### Comparing band gaps among crystals that contain nitrogen

The table summarizes r2SCAN results from the unnamed code for the band gaps of 11 crystals that contain nitrogen. Unlike the other columns, the mean atomic mass comes from the formula alone rather than from the calculations.

| crystal | structure | mean atomic mass (u) | band gap (eV) |
|---|---|---|---|
| H4NF | F-43m | 6.17 | 0.00 |
| BN | Cmm2 | 12.41 | 4.88 |
| BN | R-3m | 12.41 | 0.00 |
| NH4Br | P4/nmm | 16.32 | 4.88 |
| GaAlN2 | P3m1 | 31.18 | 3.39 |
| GaN | P2_1 | 41.87 | 2.22 |
| GaN | I4mm | 41.87 | 0.74 |
| GaN | R3m | 41.87 | 1.17 |
| LaN | rock salt | 76.46 | 0.21 |
| LaN | wurtzite | 76.46 | 1.45 |
| LaN | P4/nmm | 76.46 | 1.86 |

Knowing the mean atomic mass of a crystal here tells us little about its band gap.